### Calculated lattice parameter a, density and formation energy of crystals of the CdI2 type that contain copper

For 11 crystals of the CdI2 type that contain copper, the table gives the lattice parameter a, density and formation energy, all calculated in UPET 0.3.1 at the PET-OMat-S level.

| crystal | a (Å) | density (g/cm³) | formation energy (eV/atom) |
|---|---|---|---|
| Al2Cu | 2.856 | 4.4 | -0.104 |
| LiCu2 | 2.574 | 6.1 | -0.019 |
| Ga2Cu | 3.005 | 7.1 | -0.005 |
| In2Cu | 3.330 | 7.7 | 0.102 |
| CoCu2 | 2.511 | 9.0 | 0.097 |
| Co2Cu | 2.502 | 9.0 | 0.076 |
| Ni2Cu | 2.495 | 9.1 | 0.021 |
| Cu2Rh | 2.639 | 10.0 | 0.040 |
| Cu2Au | 2.787 | 12.6 | 0.039 |
| Cu2Pt | 2.701 | 13.4 | -0.110 |
| Cu2Ir | 2.654 | 13.6 | 0.059 |

The lattice parameter a ranges from 2.495 Å for Ni2Cu up to 3.330 Å for In2Cu. For this set, the lattice parameter a and the density look largely unrelated. The series Al2Cu 2.856 Å, Ga2Cu 3.005 Å, In2Cu 3.330 Å swaps one element for the next one down its group, and each time the lattice parameter a goes up.